The table below lists the formation energy and mean nearest-neighbour distance of 18 crystals that contain tin. I calculated all values with LDA in VASP.

```
crystal                formation energy (eV/atom)  mean nearest-neighbour distance (Å)
SnPb4Se5 (I4/mmm)                           -0.51                                2.989
Sn2SeS (P4/mmm)                             -0.47                                2.903
Ba6PtSnO2 (P4/mmm)                          -1.41                                2.850
Hg3Sn2TeSe4 (I4mm)                          -0.24                                2.830
Ca2Sn2Te3Se3 (Cm)                           -0.76                                2.800
Pd3Sn (Cu3Au type)                          -0.55                                2.789
CoSnPb (Ima2)                                0.05                                2.704
NiCu3Ag2Sn2 (Pm)                             0.00                                2.621
CoAuSn2 (P-3m1)                             -0.23                                2.584
Ni2PdSn (Heusler)                           -0.28                                2.580
TiSn2Se3S3 (P3m1)                           -0.67                                2.555
Co3Au3Sn2 (R3m)                              0.14                                2.547
Ba4Zr3SnO12 (Im-3m)                         -3.44                                2.241
BaSn3Pb2O9 (P4/mmm)                         -2.05                                2.194
Si3GeSn3Pb2C3 (Cm)                           0.57                                2.158
Ba2TiSnO6 (Fm-3m)                           -3.07                                2.148
Ge3Sn3N8 (Pm)                               -0.09                                1.897
Hf4TiSi2SnO16 (P-4m2)                       -3.38                                1.797
```

The formation energy tells me little about the mean nearest-neighbour distance here. The two do not seem to be related in any clear way. On average, the formation energy is -2.67 eV/atom for the 5 crystals that contain oxygen and -0.23 eV/atom for the rest.